## Results for films that contain indium: electron affinity, band gap and ionisation energy

The table lists the electron affinity, band gap and ionisation energy of 17 films that contain indium, calculated with HSE06 in the unnamed code. The crystal structures were relaxed beforehand with PBE.

<table>
<tr><th>crystal</th><th>crystal structure</th><th>film</th><th>electron affinity (eV)</th><th>band gap (eV)</th><th>ionisation energy (eV)</th></tr>
<tr><td>In2WO6(001)</td><td>P4_2/mnm</td><td>19.3 Å</td><td>2.914</td><td>2.7</td><td>5.60</td></tr>
<tr><td>In2AsP(11-20)</td><td>R3m</td><td>6.4 Å</td><td>4.274</td><td>1.2</td><td>5.43</td></tr>
<tr><td>GaIn4As5(100)</td><td>Imm2</td><td>8.6 Å</td><td>3.902</td><td>1.4</td><td>5.33</td></tr>
<tr><td>Y2Sc2InN5(100)</td><td>C2/m</td><td>14.4 Å</td><td>2.884</td><td>0.2</td><td>3.11</td></tr>
<tr><td>InCuO2(11-20)</td><td>R-3m</td><td>5.0 Å</td><td>3.883</td><td>1.4</td><td>5.24</td></tr>
<tr><td>ZnAlInO4(11-20)</td><td>R3m</td><td>8.2 Å</td><td>3.855</td><td>3.2</td><td>7.01</td></tr>
<tr><td>ScInN2(110)</td><td>P4/mmm</td><td>4.6 Å</td><td>3.499</td><td>0.6</td><td>4.13</td></tr>
<tr><td>Al3GaInAs5(11-20)</td><td>R3m</td><td>4.1 Å</td><td>3.417</td><td>2.5</td><td>5.89</td></tr>
<tr><td>AlInO3(11-20)</td><td>R3c</td><td>10.4 Å</td><td>4.379</td><td>3.2</td><td>7.58</td></tr>
<tr><td>InN(10-10)</td><td>wurtzite</td><td>15.5 Å</td><td>4.865</td><td>0.8</td><td>5.63</td></tr>
<tr><td>In4SbAs3(11-20)</td><td>P3m1</td><td>11.1 Å</td><td>4.052</td><td>1.1</td><td>5.15</td></tr>
<tr><td>Y3In2N5(11-20)</td><td>R-3m</td><td>6.9 Å</td><td>2.672</td><td>1.4</td><td>4.08</td></tr>
<tr><td>GaIn4P5(11-20)</td><td>R3m</td><td>8.3 Å</td><td>3.710</td><td>2.0</td><td>5.70</td></tr>
<tr><td>YScInN3(010)</td><td>Imm2</td><td>9.5 Å</td><td>1.983</td><td>2.4</td><td>4.33</td></tr>
<tr><td>ScInO3(11-20)</td><td>R3c</td><td>8.2 Å</td><td>4.186</td><td>3.3</td><td>7.49</td></tr>
<tr><td>In4CdAs4S(11-20)</td><td>R3m</td><td>4.3 Å</td><td>3.432</td><td>2.2</td><td>5.59</td></tr>
<tr><td>AlInCu2O4(11-20)</td><td>P-3m1</td><td>4.7 Å</td><td>3.745</td><td>1.5</td><td>5.20</td></tr>
</table>

As a tendency, a larger band gap goes with a higher ionisation energy. A few crystals may depart from it. Not every pair follows the tendency. YScInN3(010) has the larger band gap (2.4 eV, compared with 0.8 eV for InN(10-10)), yet its ionisation energy is lower (4.33 eV, compared with 5.63 eV). If we take only the 6 crystals that contain oxygen, the mean band gap is 2.5 eV. The crystals outside this group give a mean of 1.4 eV.